The 11 crystals of space group I-4m2 in the following table were each treated with MACE-MPA-0 in MACE, and the table shows the calculated maximum zone-centre phonon frequency without LO shift, mean nearest-neighbour distance and minimum optical phonon frequency.

```
crystal    max. phonon at Γ, no LO shift (cm⁻¹)  mean nearest-neighbour distance (Å)  min. optical phonon at Γ (cm⁻¹)
GeBi2Te4                                  106.5                                 3.05                           −89.49
Hg3Te2S                                   196.9                                 2.77                            21.71
ZnPb2Se2S                                 219.5                                 2.70                           −32.38
In3SbN2                                   418.3                                 2.32                            44.91
CdCo2O3                                   467.0                                 2.04                            70.20
Sc2AlInN4                                 568.1                                 2.15                          −160.07
SiSn2PbO8                                 866.8                                 1.90                          −100.60
LuScV2O8                                  895.7                                 1.82                           101.98
ZrNbSi2O8                                 959.9                                 1.73                           136.40
ScNbSi2O8                                 976.9                                 1.72                           144.69
ScTaSi2O8                                 998.1                                 1.72                           151.71
```

The maximum zone-centre phonon frequency without LO shift and the mean nearest-neighbour distance broadly move in opposite directions. A crystal with a higher maximum zone-centre phonon frequency without LO shift will usually have a smaller mean nearest-neighbour distance, though not always. Compare Sc2AlInN4 with CdCo2O3: Sc2AlInN4 has the higher maximum zone-centre phonon frequency without LO shift (568.1 cm⁻¹ against 467.0 cm⁻¹) but the larger mean nearest-neighbour distance (2.15 Å against 2.04 Å).

In the table of phonon frequencies, a negative value is the usual way of writing an imaginary frequency. An imaginary frequency means that the structure is not stable in this form.